The table lists defect formation energy and maximum atomic spin moment for 6 point defects in crystals that contain fluorine. All values were calculated with PBE in Quantum ESPRESSO 7.5.

```
crystal,crystal structure,defect,defect formation energy (eV),max. spin moment of an atom (μB)
VF2,P4_2/mnm,"V vacancy, cell of 23 atoms",-8.30,2.118
ZnCdCu2F8,Cccm,"Zn interstitial, cell of 25 atoms",-0.01,0.479
KAuF4,I4/mcm,"F interstitial, cell of 25 atoms",0.36,0.406
NaAuF4,I4/mcm,"Au vacancy, cell of 23 atoms",4.95,0.370
Na5LiF6,P-3m1,"Na vacancy (site 3 of 3), cell of 35 atoms",5.88,0.117
MgF2,Imma,"F vacancy (2-fold site), cell of 23 atoms",6.54,0.025
```

Ranking by the defect formation energy turns the ranking by the maximum atomic spin moment exactly upside down. Of all entries, the V vacancy in VF2 has the largest maximum atomic spin moment (2.118 μB). The F vacancy in MgF2 has the smallest (0.025 μB).

We consider neutral defects only. Each energy assumes that atoms are exchanged with the pure elements.